**Ionisation energy and band gap of films with (001) faces that contain bromine**

We ran r2SCAN calculations in VASP on 6 films with (001) faces that contain bromine, and what you see in the table are the resulting ionisation energy and band gap. Before these calculations, the crystal structures had already been relaxed with PBEsol.

| crystal | crystal structure | film | ionisation energy (eV) | band gap (eV) |
|---|---|---|---|---|
| Li3Ag2Br5(001) | – | 14 Å, Ag at the surface | 5.0 | 1.67 |
| SiGe2Br(001) | – | 10 Å, H-capped, Br at the surface | 5.6 | 1.00 |
| CsBr(001) | rock salt | 10.8 Å | 5.9 | 4.99 |
| Rb2CaH3Br(001) | – | 15 Å, Br at the surface | 6.1 | 4.09 |
| NaBr(001) | rock salt | 8.9 Å | 6.7 | 5.13 |
| LiBr(001) | – | 14 Å, Li at the surface | 6.9 | 5.84 |

So band gap and ionisation energy tend to rise together, and a larger band gap generally means a higher ionisation energy. Against the trend, Li3Ag2Br5(001) has a larger band gap than SiGe2Br(001), 1.67 eV against 1.00 eV, and an ionisation energy that is lower, 5.0 eV against 5.6 eV. The ionisation energy spans from 5.0 eV for Li3Ag2Br5(001) up to 6.9 eV for LiBr(001).